**Exercise: longitudinal speed of sound, density and transverse speed of sound for a set of crystals of four elements**

The values in the table were not taken from experiment but calculated with PET-OMat-S in UPET 0.3.1: they gave the longitudinal speed of sound, density and transverse speed of sound of 8 crystals of four elements.

```
crystal             longitudinal speed of sound (km/s)  density (g/cm³)  transverse speed of sound (km/s)
Ti2CoCuSn2 (P3m1)                                 4.69              7.4                              2.42
VCo3NiMo (C2)                                     5.99              9.0                              3.07
Cs2AlAgBr6 (Fm-3m)                                2.58              4.5                              1.14
TaWMoAs3 (R3)                                     5.39             11.3                              3.09
CoPt3Si3Ge (Pm)                                   4.78             11.2                              2.45
NiPt6IrSi8 (Cm)                                   4.88             11.5                              2.47
InCuAgPt (Pmmm)                                   3.75             12.1                              1.69
Ti2TaNbSi8 (Pmm2)                                 6.71              5.6                              3.82
```

Reading down the column, we found the highest density for InCuAgPt (12.1 g/cm³) and the lowest density for Cs2AlAgBr6 (4.5 g/cm³). Knowing the density of a crystal in this set did not tell us much about its longitudinal speed of sound.